Listed here are 12 crystals that contain tantalum together with their mean nearest-neighbour distance and density, which were obtained from optB88-vdW calculations in CP2K.

\begin{tabular}{lrrr}
\hline
crystal & structure & mean nearest-neighbour distance (Å) & density (g/cm³) \\
\hline
TaW3 & Ama2 & 2.633 & 18.07 \\
Ta4W3 & R-3m & 2.755 & 17.08 \\
Ta2W3Mo & Cmm2 & 2.750 & 16.75 \\
Ta3Mo2 & R-3m & 2.763 & 14.26 \\
Ta6AlSiC4 & P-6m2 & 2.293 & 12.55 \\
TaAs & I4\_1md & 2.632 & 11.93 \\
TaSi & Cmmm & 2.595 & 10.91 \\
TaNbP2 & Pmm2 & 2.551 & 8.61 \\
Ta2W2TeSe7 & Pm & 2.594 & 8.51 \\
Ta2NbReSe8 & P3m1 & 2.603 & 7.78 \\
TaSeS & P-6m2 & 2.550 & 7.60 \\
Ta2MoO8 & Cmm2 & 1.882 & 6.35 \\
\hline
\end{tabular}

Moving to entries with a larger mean nearest-neighbour distance, one usually finds that the density is higher as well. One deviation concerns Ta2NbReSe8 and Ta6AlSiC4, where the mean nearest-neighbour distance is larger for Ta2NbReSe8 (2.603 Å, compared with 2.293 Å for Ta6AlSiC4) but the density of Ta2NbReSe8 (7.78 g/cm³) is lower than that of Ta6AlSiC4 (12.55 g/cm³). Among these crystals, Ta3Mo2 has the largest mean nearest-neighbour distance, 2.763 Å, and Ta2MoO8 the smallest mean nearest-neighbour distance, 1.882 Å. Calculations of this kind do not show whether all of these crystals can be made, and some of them exist only on paper.